For this exercise I calculated the distance to the site's neighbours and maximum atomic spin moment of 16 point defects in crystals that contain silicon with PBEsol, running the unnamed code, and collected the results in the table below.

| crystal | crystal structure | defect | mean distance to neighbours (Å) | max. spin moment of an atom (μB) |
|---|---|---|---|---|
| FeCo2Si | Heusler | Ir-doped, cell of 32 atoms | 2.489 | 2.7 |
| Al2SiGeO7 | Cm | Fe-doped, cell of 44 atoms | 1.759 | 2.7 |
| MnFe2Si | Heusler | Co-doped, cell of 32 atoms | 2.388 | 2.5 |
| SiO2 | P4_12_12 | 6.25% C | 1.812 | 1.0 |
| K2Ag2SiGeO6 | C2 | Ni-doped, cell of 36 atoms | 1.948 | 0.8 |
| ThCo2Si2 | I4/mmm | As-doped, cell of 25 atoms | 2.396 | 0.6 |
| ZnSiO3 | Imm2 | 5.56% N | 1.803 | 0.5 |
| MgSiO3 | Pnma | As-doped, cell of 40 atoms | 2.297 | 0.3 |
| Zn4SiSnO8 | F-43m | P-doped, cell of 56 atoms | 2.192 | 0.2 |
| Mg2SiO4 | P-3m1 | B-doped, cell of 42 atoms | 1.498 | 0.2 |
| SnSiO4 | I-4 | Bi-doped, cell of 30 atoms | 2.095 | 0.2 |
| Ge2SiN4 | Pm | 12.5% O | 1.997 | 0.2 |
| Hf3SiO8 | Immm | Sb-doped, cell of 48 atoms | 2.092 | 0.1 |
| In2Si2O7 | Fd-3m | Cd-doped, cell of 44 atoms | 2.112 | 0.1 |
| SiGeSn2O8 | P2 | Al-doped, cell of 48 atoms | 1.900 | 0.1 |
| Cd2SiGeO6 | R3 | Ga-doped, cell of 40 atoms | 1.987 | 0.1 |

Of all entries, Ir-doped FeCo2Si has the largest distance to the site's neighbours, at 2.489 Å, and B-doped Mg2SiO4 the smallest, at 1.498 Å. In this table, distance to the site's neighbours and maximum atomic spin moment are not related in any clear way. The 12 crystals that contain oxygen have a mean distance to the site's neighbours of 1.958 Å. For the others the mean is 2.317 Å. Compare Co-doped MnFe2Si and As-doped ThCo2Si2: almost equal in distance to the site's neighbours, at 2.388 Å and 2.396 Å, yet far apart in maximum atomic spin moment, at 2.5 μB and 0.6 μB.